Using the unnamed code with PBE, the maximum atomic spin moment and distance to the site's neighbours were calculated for each of 9 point defects in crystals that contain cobalt, and the table records the results.

<table>
<tr><th>crystal</th><th>crystal structure</th><th>defect</th><th>max. spin moment of an atom (μB)</th><th>mean distance to neighbours (Å)</th></tr>
<tr><td>TaCo2</td><td>cubic Laves</td><td>Ni-doped, cell of 24 atoms</td><td>0.341</td><td>2.3851</td></tr>
<tr><td>Co3RuSi3Ge</td><td>R3</td><td>Fe-doped, cell of 32 atoms</td><td>0.683</td><td>2.5797</td></tr>
<tr><td>Co3Ge2</td><td>P-6m2</td><td>As-doped, cell of 30 atoms</td><td>0.962</td><td>2.5070</td></tr>
<tr><td>FeCo3B2</td><td>Fmm2</td><td>Ru-doped, cell of 36 atoms</td><td>2.123</td><td>2.5126</td></tr>
<tr><td>CoSO4</td><td>Cmcm</td><td>H-doped, cell of 36 atoms</td><td>2.381</td><td>1.3607</td></tr>
<tr><td>Mn2GaTlCo4</td><td>R-3m</td><td>Li-doped, cell of 32 atoms</td><td>2.807</td><td>2.7343</td></tr>
<tr><td>Fe3Co2Pt</td><td>P2/m</td><td>25% Ni</td><td>2.843</td><td>2.6966</td></tr>
<tr><td>Fe2CoNi3Pt2</td><td>C2/m</td><td>25% Zn</td><td>2.960</td><td>2.6281</td></tr>
<tr><td>FeCo6Pt7</td><td>P4/mmm</td><td>14.3% Pb</td><td>3.053</td><td>2.8884</td></tr>
</table>

- Reading down the column, we found the largest maximum atomic spin moment for FeCo6Pt7 with 14.3% Pb (3.053 μB) and the smallest maximum atomic spin moment for Ni-doped TaCo2 (0.341 μB).
- On the whole, the maximum atomic spin moment was larger where the distance to the site's neighbours was larger.
- One exception was Fe-doped Co3RuSi3Ge. Its distance to the site's neighbours of 2.5797 Å was larger than the 1.3607 Å of H-doped CoSO4, but its maximum atomic spin moment of 0.683 μB was smaller than the 2.381 μB of H-doped CoSO4.
- Likewise, Li-doped Mn2GaTlCo4 did not follow the pattern. Its distance to the site's neighbours was 2.7343 Å, larger than the 2.6281 Å of Fe2CoNi3Pt2 with 25% Zn, while its maximum atomic spin moment was 2.807 μB and thus smaller than the 2.960 μB found for Fe2CoNi3Pt2 with 25% Zn.